# Calculation results for crystals of space group I4/mcm that contain tellurium, formation energy and lattice parameter c

The table covers 11 crystals of space group I4/mcm that contain tellurium. Its columns give the formation energy and lattice parameter c. Every value comes from a calculation with PBEsol in VASP 6.6.1.

| crystal | formation energy (eV/atom) | c (Å) |
|---|---|---|
| TlBiTe2 | -0.14 | 7.667 |
| InSbTe2 | 0.00 | 7.553 |
| ScTlTe2 | -0.72 | 7.310 |
| ZnCdTe2 | 0.07 | 7.296 |
| ZnSnTe2 | 0.08 | 7.286 |
| KInTe2 | -0.67 | 7.275 |
| NaInTe2 | -0.56 | 7.124 |
| NaAlTe2 | -0.65 | 6.778 |
| GaTlTe2 | -0.33 | 6.766 |
| ZnGeTe2 | 0.12 | 6.754 |
| NaGaTe2 | -0.56 | 6.749 |

The formation energy is highest for ZnGeTe2 and lowest for ScTlTe2. The values are 0.12 eV/atom and -0.72 eV/atom. Sorting by the lattice parameter c does not sort the formation energy in any clear way. Split the table in two. The 3 crystals that contain zinc average 0.09 eV/atom in formation energy. The others average -0.45 eV/atom.